The table lists the transverse speed of sound and density of 20 crystals of space group Im-3m, calculated with PET-OMAD-S in UPET. The mean atomic masses were derived from the formulas alone.

| crystal | mean atomic mass (u) | transverse speed of sound (km/s) | density (g/cm³) |
|---|---|---|---|
| Re3MoO12 | 52.91 | 4.41 | 6.6 |
| ReW3O12 | 58.11 | 4.20 | 7.1 |
| Ti3Ru4Si | 72.00 | 3.82 | 8.8 |
| TiRu4Si3 | 67.05 | 3.80 | 8.8 |
| AlRu4Si3 | 64.44 | 3.63 | 8.6 |
| Ru3OsSi4 | 75.72 | 3.41 | 10.1 |
| Al4CoOs3 | 92.19 | 3.09 | 11.8 |
| Sc4CuRu3 | 68.32 | 2.73 | 7.1 |
| Sc3TiRu4 | 73.38 | 2.71 | 7.9 |
| Al3GaIr4 | 114.94 | 2.67 | 14.2 |
| Sc3AlIr4 | 116.34 | 2.59 | 12.5 |
| Ti4FeRe3 | 100.74 | 2.53 | 11.8 |
| Mg4AuRh3 | 75.37 | 2.52 | 8.3 |
| Sc4CuAg3 | 70.87 | 2.32 | 6.3 |
| Nb7Au | 105.91 | 2.24 | 10.1 |
| Y4Cu3Ir | 92.31 | 2.24 | 7.7 |
| Y3ScAg4 | 92.89 | 2.00 | 7.0 |
| AgTe3 | 122.67 | 1.66 | 7.4 |
| SrCa3Pb12 | 168.39 | 1.25 | 9.6 |
| Ta7W | 181.31 | 1.19 | 17.4 |

Crystals with a higher mean atomic mass mostly had a lower transverse speed of sound. Al4CoOs3 (mean atomic mass 92.19 u, transverse speed of sound 3.09 km/s) and Sc4CuAg3 (mean atomic mass 70.87 u, transverse speed of sound 2.32 km/s) did not fit: the crystal with the higher mean atomic mass had the higher transverse speed of sound. The mean transverse speed of sound was 3.67 km/s for the 4 crystals that contain silicon and 2.52 km/s for all other entries.